### Calculated band gap, bulk modulus, shear modulus and elastic constant C33 of crystals that contain aluminium

All band gap, bulk modulus, shear modulus and elastic constant C33 values for the 9 crystals that contain aluminium below were calculated in the unnamed code at the PBE level.

| crystal | structure | band gap (eV) | bulk modulus (GPa) | shear modulus (GPa) | C33 (GPa) |
|---|---|---|---|---|---|
| Sc3Al2GaN6 | R3 | 2.73 | 152.9 | 62.9 | 193 |
| ScAl3In2N6 | P3m1 | 0.81 | 153.0 | 65.9 | 261 |
| AlGa2Sb2As | P3m1 | 0.00 | 50.3 | 30.5 | 105 |
| AlN | wurtzite | 4.03 | 193.2 | 120.5 | 352 |
| ScAlGa2N4 | P-42m | 2.40 | 164.3 | 74.7 | 220 |
| Al2CoRh | P4/mmm | 0.00 | 185.3 | 107.0 | 318 |
| SrHfAl2O6 | P4/mmm | 2.17 | 192.3 | 130.3 | 347 |
| V2Al | P4_2/mnm | 0.00 | 157.9 | 82.3 | 272 |
| AlGa2In2P5 | I-4m2 | 1.05 | 70.1 | 40.4 | 109 |

The bulk modulus and the shear modulus tend to rise together: where the bulk modulus is higher, the shear modulus is mostly higher too. The tendency does not hold for every pair. AlN has the higher bulk modulus (193.2 GPa against 192.3 GPa for SrHfAl2O6), yet its shear modulus of 120.5 GPa is lower than that of SrHfAl2O6, at 130.3 GPa. The bulk modulus ranges from 50.3 GPa for AlGa2Sb2As up to 193.2 GPa for AlN. Averaged over the 4 entries that contain gallium, the bulk modulus is 109.4 GPa, compared with 176.3 GPa for the rest.